This table gives calculated values of the minimum direct gaps for 9 crystals that contain aluminium. The calculations were carried out with SCAN in VASP. Structural relaxation was done separately, with PBE, before the properties were calculated. Unlike the other columns, the mean atomic mass is not calculated but is fixed by the chemical formula.

```
crystal           structure  mean atomic mass (u)  minimum direct gap (eV)
LaAlO3     cubic perovskite                    43                     4.12
CsAlTeSe               Fmmm                    92                     2.73
AlInCdO4               Imma                    45                     1.83
AlIn3P4                Amm2                    62                     1.32
LaSc2AlO6                R3                    35                     4.86
Y2Sc3AlN6                Cm                    35                     1.13
BaZrAl2O6             I-42m                    38                     3.37
Al2In2BN5               R3m                    36                     0.61
RbAlO2                Fd-3m                    36                     4.02
```

The minimum direct gap ranges from 0.61 eV for Al2In2BN5 to 4.86 eV for LaSc2AlO6. Sorting the crystals by mean atomic mass reveals no consistent pattern in their minimum direct gap. The 5 crystals that contain oxygen have a mean minimum direct gap of 3.64 eV, compared with 1.45 eV for the others.